### Calculated mean nearest-neighbour distance and band gap of crystals that contain selenium

The table lists the mean nearest-neighbour distance and band gap of 11 crystals that contain selenium, calculated with r2SCAN in VASP 6.6.1.

```
crystal         structure  mean nearest-neighbour distance (Å)  band gap (eV)
Li2Se        antifluorite                               2.5932          3.477
RbAuSe               Cmcm                               2.7809          2.135
Pb3TeSe2             Immm                               3.0992          0.671
MgSnSeC        I2_12_12_1                               2.2769          0.608
Hf2Sn2SeS7             Cm                               2.5532          0.598
ZnSn2Pb3Se6          P4mm                               2.7822          0.263
AgSbTeSe              R3m                               2.9177          0.000
CdHgSn2Se2           Pccm                               2.8471          0.000
MgHg7Se2S6           P3m1                               2.5604          0.000
TaPbSe2             P-6m2                               2.7098          0.000
AlGeAsSe           P4/mmm                               2.6911          0.000
```

The band gap does not follow the mean nearest-neighbour distance in any clear way here. RbAuSe and ZnSn2Pb3Se6 have almost the same mean nearest-neighbour distance (2.7809 Å and 2.7822 Å) but clearly different band gap (2.135 eV and 0.263 eV).